Computed minimum direct gaps for a set of crystals that contain tungsten

Here we look at 6 crystals that contain tungsten. Their minimum direct gaps, as listed below, are results of calculations with LDA, performed in SIESTA. The crystal structures used here had previously been relaxed with PBE+D3(BJ). We should point out that the mean atomic mass is simply obtained from the formula and was not calculated.

```
crystal	mean atomic mass (u)	minimum direct gap (eV)
WMoTe2Se2 (P3m1)	115.49	1.2
W2Se3S (P3m1)	106.11	1.4
W2Se3S (Cm)	106.11	1.4
W4TeS7 (P3m1)	90.62	1.0
WMo2Se2S4 (Cm)	73.55	1.3
W2Mo2Te3Se5 (P3m1)	111.44	1.0
```

If we separate the 3 crystals that contain tellurium from the rest, we find an average minimum direct gap of 1.1 eV for this group and 1.4 eV for the remaining crystals. In this table, mean atomic mass and minimum direct gap show no clear relation to each other.